### Point defects in crystals that contain nitrogen: density of states near the Fermi level and change in volume per atom

Using r2SCAN in VASP, we calculated the density of states near the Fermi level and change in volume per atom of 9 point defects in crystals that contain nitrogen, and the results are listed below.

| crystal | crystal structure | defect | DOS within 0.4 eV of the Fermi level (states/eV per atom) | change in volume (%) |
|---|---|---|---|---|
| Zr4Ni2N | Fd-3m | Sn-doped, cell of 28 atoms | 0.8 | -0.58 |
| Nb2N | CdI2 type | W-doped, cell of 27 atoms | 0.5 | -0.71 |
| NbN | WC type | 25% Zn | 0.4 | -1.17 |
| Ti3NbN4 | Cmmm | 12.5% C | 0.4 | 0.77 |
| Zr3CN2 | P-6m2 | 16.7% Mo | 0.3 | -3.01 |
| Zr4HfN5 | I4/mmm | 12.5% Ti | 0.3 | -1.75 |
| TiTa3W2N6 | P3m1 | 5.56% P | 0.3 | 2.43 |
| Zr2Hf2CN3 | R3m | 16.7% O | 0.3 | 0.00 |
| Hf4CN3 | Cmmm | Ti-doped, cell of 32 atoms | 0.3 | -0.89 |

For change in volume per atom, the extremes are TiTa3W2N6 with 5.56% P (2.43 %), with the largest value, and Zr3CN2 with 16.7% Mo (-3.01 %), with the smallest value. For these crystals, change in volume per atom and density of states near the Fermi level do not follow each other in any clear way. The 4 crystals that contain zirconium have a mean change in volume per atom of -1.33 %. The rest average 0.09 %.